Calculated transverse speed of sound, elastic constant C11 and elastic constant C33 of crystals of space group P6/mmm

Calculated values of transverse speed of sound, elastic constant C11 and elastic constant C33 are tabulated for 12 crystals of space group P6/mmm. The method is MACE-MPA-0 and the program MACE.

```
crystal,transverse speed of sound (km/s),C11 (GPa),C33 (GPa)
KGa9Co2,2.22,104,81.78
LaAl3Pd2,2.73,140,167.82
NdMn6Si6,3.57,198,350.44
YGa2,2.97,175,80.34
WO3,3.99,333,524.40
RhPb,1.83,163,194.53
LaYRu6B4,2.75,264,348.39
MgB2,6.49,396,326.95
YSc3B8,6.36,461,378.19
ThCu2,1.77,150,131.69
TiCu2,2.65,255,225.30
NbCo6Si6,4.00,360,409.95
```

Where the transverse speed of sound is higher, the elastic constant C11 is mostly higher too. The tendency does not hold for KGa9Co2 and ThCu2. Although KGa9Co2 has the higher transverse speed of sound of the two (2.22 km/s, 1.77 km/s), its elastic constant C11 of 104 GPa is lower than the 150 GPa of ThCu2. Likewise, LaAl3Pd2 and RhPb do not follow the pattern. LaAl3Pd2 has the higher transverse speed of sound, 2.73 km/s against 1.83 km/s. Its elastic constant C11, however, is lower than the one obtained for RhPb: 140 GPa compared with 163 GPa.